**Substitution energy, density of states near the Fermi level and distance to the site's neighbours for a set of oxygen-doped crystals that contain nitrogen**

We calculated substitution energy, density of states near the Fermi level and distance to the site's neighbours for 15 oxygen-doped crystals that contain nitrogen. The method was r2SCAN, and the program was the unnamed code.

| crystal | crystal structure | defect | substitution energy (eV) | DOS within 0.4 eV of the Fermi level (states/eV per atom) | mean distance to neighbours (Å) |
|---|---|---|---|---|---|
| Y4TaN5 | I4 | O-doped, cell of 40 atoms | −2.15 | 0.229 | 2.44 |
| Hf4InN3 | P6_3/mmc | O-doped, cell of 48 atoms | −0.58 | 0.273 | 2.30 |
| Zr3C2N | P-31m | O-doped, cell of 36 atoms | −4.52 | 0.288 | 2.39 |
| MoN | P6_3mc | O-doped, cell of 32 atoms | −1.33 | 0.336 | 2.23 |
| ZrHf2TiN4 | C2/m | O-doped, cell of 32 atoms | −1.31 | 0.358 | 2.33 |
| HfTi4N5 | R-3m | O-doped, cell of 40 atoms | −1.61 | 0.393 | 2.21 |
| Ti6CN5 | C2/m | O-doped, cell of 24 atoms | −1.63 | 0.397 | 2.19 |
| Hf5N4 | R-3m | O-doped, cell of 36 atoms | −0.93 | 0.398 | 2.35 |
| Hf4CN2 | I4/mmm | O-doped, cell of 35 atoms | −1.49 | 0.401 | 2.33 |
| ZrHfN | Pmn2_1 | O-doped, cell of 24 atoms | −1.66 | 0.408 | 2.28 |
| Nb4CN2 | I-4m2 | O-doped, cell of 35 atoms | −1.19 | 0.427 | 2.27 |
| Hf3ZnN | Cmcm | O-doped, cell of 30 atoms | −1.32 | 0.537 | 2.27 |
| WN | wurtzite | O-doped, cell of 36 atoms | −1.97 | 0.608 | 2.11 |
| V3GeN | Cmcm | O-doped, cell of 30 atoms | −0.84 | 0.708 | 2.03 |
| VRuN | I-4m2 | O-doped, cell of 30 atoms | −1.56 | 0.732 | 2.13 |

Where the distance to the site's neighbours is larger, the density of states near the Fermi level is usually lower. O-doped Hf4CN2 and O-doped MoN go against the tendency. The distance to the site's neighbours is larger for O-doped Hf4CN2, at 2.33 Å against 2.23 Å. Its density of states near the Fermi level is still higher, at 0.401 states/eV per atom against 0.336 states/eV per atom. Defects here are neutral. Atoms added or removed are exchanged with the pure elements.